# Point defects in crystals that contain selenium: change in volume per atom and distance to the site's neighbours

Calculations with PET-OMat-S+D3(BJ), run in UPET 0.3.1, provide the change in volume per atom and distance to the site's neighbours of the 18 point defects in crystals that contain selenium in the table below.

| crystal | crystal structure | defect | change in volume (%) | mean distance to neighbours (Å) |
|---|---|---|---|---|
| MgZn3SeS3 | R3m | Ga-doped, cell of 32 atoms | 0.21 | 2.3470 |
| W2SeS3 | P3m1 | 8.33% P | -0.21 | 2.4377 |
| CdHgSeS | Pmm2 | P-doped, cell of 32 atoms | -0.01 | 2.4704 |
| Ga2TeSe | R3m | 7.69% As, −0.5% biaxial strain in the (0001) plane | -0.46 | 2.4712 |
| Cd4SeS3 | R3m | P-doped, cell of 32 atoms | 0.36 | 2.4744 |
| Ga2In2Se3S | P3m1 | Pd-doped, cell of 32 atoms | -1.84 | 2.5059 |
| TiSn2Se4S2 | P3m1 | 25% Nb | -3.01 | 2.5291 |
| Mo2Se3S | P3m1 | 25% Nb | 1.51 | 2.5707 |
| WSeS | P-6m2 | 25% Cl | -0.83 | 2.5849 |
| Al2Se2BrCl | Pmm2 | 25% Sb, −1.2% biaxial strain in the (001) plane | 3.14 | 2.6785 |
| BiSb3Te3Se3 | R3m | Ti-doped, cell of 30 atoms | -1.51 | 2.7221 |
| W2TeSe3 | Pmn2_1 | 16.7% I | 3.32 | 2.7960 |
| GaInSe2 | R3m | 14.3% Pb, +2% biaxial strain in the (0001) plane | 1.31 | 2.8551 |
| HfSeS | Cm | 11.1% Sb | 0.25 | 2.8747 |
| InSbTe2Se | R3m | As-doped, cell of 35 atoms | -1.60 | 2.9248 |
| HfPtSe2S2 | Pm | Sb-doped, cell of 24 atoms | -0.75 | 2.9425 |
| ZrSnSeS3 | P3m1 | I-doped, cell of 24 atoms | 1.97 | 2.9508 |
| SrMgSe2 | R-3m | Rb-doped, −1.5% biaxial strain in the (0001) plane, cell of 28 atoms | 1.22 | 3.1597 |

Across the table, the change in volume per atom and the distance to the site's neighbours vary without any evident connection. The change in volume per atom ranges from -3.01 % for TiSn2Se4S2 with 25% Nb to 3.32 % for W2TeSe3 with 16.7% I.